For 14 crystals that contain oxygen we computed the mean nearest-neighbour distance and density with PET-MAD-S 1.6 in UPET, and the results are collected in the table. Unlike the other columns, the mean atomic mass needs no calculation. It follows from the formula.

| crystal | structure | mean atomic mass (u) | mean nearest-neighbour distance (Å) | density (g/cm³) |
|---|---|---|---|---|
| InSi2PO8 | I-4m2 | 27.50 | 1.69 | 4.736 |
| Al2SiO5 | Pnma | 20.26 | 1.68 | 3.235 |
| Sr2MgB2O6 | C2/m | 28.83 | 1.66 | 4.241 |
| MgCd2O3 | P-3m1 | 49.52 | 2.25 | 6.976 |
| TeSeO6 | R-3 | 37.82 | 1.81 | 6.026 |
| ZnCO3 | R-3c | 25.08 | 1.45 | 4.460 |
| MnBiO4 | Cmcm | 54.65 | 1.90 | 7.940 |
| Ba2CaWO6 | Fm-3m | 59.46 | 2.17 | 6.664 |
| ZrTiO4 | I4_1/a | 33.85 | 1.90 | 5.236 |
| SiGeAs2O | Cc | 53.31 | 1.98 | 4.254 |
| Mo2P2O | R-3m | 53.97 | 2.10 | 4.948 |
| HfGe2SnO8 | Cmm2 | 47.54 | 1.92 | 7.323 |
| GaIn3O6 | R3 | 51.02 | 2.05 | 7.133 |
| BeSO4 | I-4 | 17.51 | 1.50 | 2.496 |

The mean nearest-neighbour distance and the mean atomic mass broadly move together here. Where the mean nearest-neighbour distance is larger, the mean atomic mass is mostly higher too. Compare MgCd2O3 with MnBiO4. Although MgCd2O3 has a larger mean nearest-neighbour distance (2.25 Å versus 1.90 Å), its mean atomic mass is lower (49.52 u versus 54.65 u). MgCd2O3 has the largest mean nearest-neighbour distance in the table, at 2.25 Å, and ZnCO3 has the smallest mean nearest-neighbour distance, at 1.45 Å.